# Density and lattice parameter a for a set of crystals with the rock-salt structure

The table below lists the density and lattice parameter a of 18 crystals with the rock-salt structure, as calculated with PBE+D3(BJ) in CP2K. Unlike the other quantities, the mean atomic mass is not calculated but derived from the chemical formula.

```
crystal,density (g/cm³),a (Å),mean atomic mass (u)
BP,3.58,4.2653,21
AgCl,5.64,5.5278,72
SnC,7.72,4.8269,65
AgBr,6.50,5.7674,94
LuSe,9.75,5.5720,127
CaS,2.65,5.6551,36
BaSe,5.01,6.5929,108
BaS,4.26,6.3750,85
GaSb,6.73,5.7398,96
NaBr,3.28,5.9306,51
RbBr,3.32,6.9130,83
LaAs,6.15,6.1353,107
SrSe,4.58,6.2277,83
SrO,4.93,5.1635,52
SnBi,8.69,6.3042,164
AlAs,4.70,5.2327,51
LuTe,9.41,5.9770,151
LaP,5.23,5.9995,85
```

Within this set, the highest density belongs to LuSe (9.75 g/cm³), while the lowest density is found for CaS (2.65 g/cm³). A higher density is, for the most part, accompanied by a higher mean atomic mass. SnC departs from this tendency. Its density is higher than that of BaSe (7.72 g/cm³ against 5.01 g/cm³), yet its mean atomic mass is lower (65 u against 108 u). Although the atoms of BaSe are heavier, it is the less dense of the two, because they occupy more room: 35.82 Å³ per atom against 14.06 Å³ for SnC. Since density is the mean atomic mass divided by the volume per atom, this accounts for the difference entirely.